Collected here are 7 crystals of space group P-42_1m that contain oxygen together with their band gap, density and mean nearest-neighbour distance, as calculated in Quantum ESPRESSO 7.5 with PBE.

| crystal | band gap (eV) | density (g/cm³) | mean nearest-neighbour distance (Å) |
|---|---|---|---|
| TiGeO4 | 1.488 | 5.0 | 1.9220 |
| CaHfTiPbO6 | 1.966 | 7.4 | 2.1111 |
| TaNbO4 | 0.000 | 7.8 | 2.0279 |
| ZrHfO4 | 3.772 | 7.1 | 2.1048 |
| NbWO4 | 0.000 | 8.0 | 2.0128 |
| TaWO4 | 0.000 | 10.1 | 2.0109 |
| HfGeO4 | 2.284 | 7.7 | 1.9542 |

Among these crystals, TiGeO4 has the lowest density, 5.0 g/cm³, and TaWO4 the highest, 10.1 g/cm³. The band gap and the density largely run against each other: a larger band gap usually comes with a lower density. One exception is HfGeO4, which has a larger band gap than TiGeO4 (2.284 eV against 1.488 eV) but a higher density (7.7 g/cm³ against 5.0 g/cm³).